Sulfur-doped crystals that contain phosphorus and their substitution energy, distance to the site's neighbours and maximum gap near the Fermi level

The table below lists substitution energy, distance to the site's neighbours and maximum gap near the Fermi level for 15 sulfur-doped crystals that contain phosphorus, all calculated with PBE in VASP 6.6.1.

| crystal | crystal structure | defect | substitution energy (eV) | mean distance to neighbours (Å) | max. gap near the Fermi level (eV) |
|---|---|---|---|---|---|
| AlP | zinc blende | S-doped, cell of 54 atoms | 0.3 | 2.4550 | 1.6 |
| Al2AsP | R3m | S-doped, cell of 28 atoms | 0.1 | 2.4451 | 1.5 |
| Al4GaAsP4 | Cm | S-doped, cell of 30 atoms | 0.4 | 2.4486 | 1.5 |
| AlGa3P4 | Amm2 | S-doped, cell of 32 atoms | 0.6 | 2.4757 | 1.4 |
| GaP | zinc blende | S-doped, cell of 32 atoms | 0.7 | 2.4769 | 1.3 |
| B6PN5 | Cm | S-doped, cell of 36 atoms | 5.6 | 1.8686 | 0.8 |
| BP | I-4m2 | S-doped, +1.6% biaxial strain in the (001) plane, cell of 32 atoms | 1.8 | 2.0116 | 0.8 |
| Al5Sb2As2P | Cm | S-doped, cell of 30 atoms | 0.3 | 2.5006 | 0.8 |
| B2PN | Cm | S-doped, cell of 24 atoms | 2.2 | 1.9438 | 0.7 |
| Mg2PCl | R3m | S-doped, +1.2% biaxial strain in the (0001) plane, cell of 28 atoms | 0.2 | 2.5024 | 0.6 |
| Al3GaSb2P2 | P-4m2 | S-doped, cell of 32 atoms | 0.3 | 2.4910 | 0.6 |
| Ga3InP4 | R3m | S-doped, cell of 32 atoms | 0.4 | 2.5015 | 0.5 |
| GaB2P3 | I-4m2 | S-doped, cell of 30 atoms | 0.9 | 2.0610 | 0.5 |
| Al3InSb2AsP | Pmm2 | S-doped, cell of 32 atoms | 0.4 | 2.5475 | 0.3 |
| Ga3In3As2P4 | P3m1 | S-doped, cell of 36 atoms | -0.2 | 2.6303 | 0.2 |

Crystals with a larger distance to the site's neighbours tend to have a lower substitution energy. Compared with S-doped Al2AsP, S-doped Ga3InP4 has a larger distance to the site's neighbours, 2.5015 Å against 2.4451 Å. Even so, its substitution energy of 0.4 eV is higher than that of S-doped Al2AsP, 0.1 eV. Averaged over the 4 crystals that contain boron, the distance to the site's neighbours is 1.9712 Å, against 2.4977 Å for the rest. Each defect is neutral, and its energy assumes that atoms are exchanged with the pure elements.